Calculated minimum direct gaps for crystals that contain nitrogen

For 6 crystals that contain nitrogen the calculated minimum direct gaps are given below. The calculations used HSE06+D3(BJ) and were run in VASP. The structures used here come from earlier relaxations with r2SCAN. The mean atomic mass column comes from the formulas, not from the calculations.

\begin{tabular}{lrr}
\hline
crystal & minimum direct gap (eV) & mean atomic mass (u) \\
\hline
AlGa2As2N (Pm) & 0.2 & 55.05 \\
Ga3PN2 (R3) & 1.1 & 44.69 \\
Ga2InN3 (P6\_3mc) & 1.7 & 49.38 \\
ZnGeN2 (R-3m) & 2.4 & 41.51 \\
LiGe2N3 (Cmc2\_1) & 4.4 & 32.37 \\
Si5GeN8 (Pm) & 5.8 & 23.22 \\
\hline
\end{tabular}

Crystals with a higher mean atomic mass tend to have a smaller minimum direct gap, though not in every case. Ga2InN3 and Ga3PN2 go against this tendency. Ga2InN3 has the higher mean atomic mass (49.38 u against 44.69 u), yet its minimum direct gap is larger (1.7 eV against 1.1 eV).

Taking the 3 crystals that contain germanium separately, their mean minimum direct gap comes to 4.2 eV, while the others average 1.0 eV. The largest minimum direct gap in the table belongs to Si5GeN8 (5.8 eV), the smallest to AlGa2As2N (0.2 eV).